## Data set on crystals of three elements, with band gap, density and volume per atom

This entry records band gap, density and volume per atom of 9 crystals of three elements. The values were calculated with PBE+U, using the unnamed plane-wave code.

| crystal | structure | band gap (eV) | density (g/cm³) | volume per atom (Å³) |
|---|---|---|---|---|
| TiSi2O6 | C222 | 4.2 | 2.3 | 16.03 |
| MnInO3 | P6_3/mmc | 0.0 | 5.9 | 12.25 |
| LiInO2 | R-3m | 2.2 | 5.6 | 11.30 |
| Nb3GeO8 | P4/mmm | 0.0 | 6.2 | 10.68 |
| CaCO3 | R-3c | 5.1 | 2.6 | 12.67 |
| PbTiO3 | cubic perovskite | 2.0 | 8.0 | 12.55 |
| TiSiO4 | Pmma | 3.5 | 1.9 | 20.87 |
| MgTa2O6 | Amm2 | 3.7 | 5.1 | 17.60 |
| CaYMg4 | F-43m | 0.0 | 2.3 | 27.00 |

In most pairs of crystals, the one with the higher density had the smaller volume per atom. PbTiO3 and LiInO2 did not fit the tendency. PbTiO3 had the higher density, 8.0 g/cm³ against 5.6 g/cm³, and still the larger volume per atom, 12.55 Å³ against 11.30 Å³. The higher density of PbTiO3 compared with LiInO2, despite its larger volume per atom, came from the mean atomic mass: 60.61 u for PbTiO3 against 38.44 u for LiInO2. Density is mean atomic mass over volume per atom, so the heavier atoms outweighed the extra volume. Of the crystals listed, CaYMg4 had the largest volume per atom, 27.00 Å³, and Nb3GeO8 the smallest volume per atom, 10.68 Å³.